# Values of change in volume per atom and substitution energy in point defects in crystals that contain selenium

For 17 point defects in crystals that contain selenium I have put together the change in volume per atom and substitution energy below. None of these numbers are measured. They come from r2SCAN+D3(BJ)-ATM calculations run in the unnamed plane-wave code.

```
crystal     crystal structure                                                              defect  change in volume (%)  substitution energy (eV)
In4SeS3                    Pm                                          Br-doped, cell of 32 atoms                  -1.8                      0.40
W2SeS3                   P3m1                                           N-doped, cell of 24 atoms                  -1.5                      1.69
Mo2Te3Se                 P3m1                                          As-doped, cell of 24 atoms                  -0.9                      1.19
Sb2TeSe2                  R3m                                          As-doped, cell of 35 atoms                  -0.8                      1.09
HgSe                      R3m  P-doped, −1.2% biaxial strain in the (111) plane, cell of 32 atoms                  -0.8                      1.18
Cd3SeS2                    Cm                                           P-doped, cell of 36 atoms                  -0.7                      2.43
Mg3Cd3Se5S               P3m1                                           P-doped, cell of 48 atoms                  -0.6                      2.27
CdSe                rock salt                                          Ag-doped, cell of 32 atoms                  -0.5                      1.52
WSeS                     P3m1                                          As-doped, cell of 48 atoms                  -0.1                      2.01
Cu2ZnSnSe4                I-4                                          Ir-doped, cell of 40 atoms                   0.3                      2.72
TiSe2               CdI2 type                                          Au-doped, cell of 27 atoms                   0.5                      4.88
In5AgSe4S4              P-42m                                          Zr-doped, cell of 28 atoms                   0.9                     -1.02
Zn5Te4Se                  R3m                                          Hg-doped, cell of 40 atoms                   1.1                      0.92
Ga2CuAsSe2              I-4m2                                          Sn-doped, cell of 54 atoms                   1.1                      1.73
Ba3In2SeO5             P4/mmm                                          Bi-doped, cell of 44 atoms                   1.8                      3.34
ZnCu2SiSe4             Pmn2_1                                          In-doped, cell of 32 atoms                   2.6                      1.40
InCuSe2                 I-42d                                          Ca-doped, cell of 32 atoms                   4.3                     -1.92
```

Au-doped TiSe2 has the highest substitution energy in the table, at 4.88 eV. The lowest substitution energy belongs to Ca-doped InCuSe2, at -1.92 eV. There is no clear pattern linking the substitution energy to the change in volume per atom in these data. Among the 4 crystals that contain indium, the substitution energy averages 0.20 eV, while the other crystals average 1.93 eV.

We treat the defects as neutral, and the energies assume atoms are exchanged with the pure elements.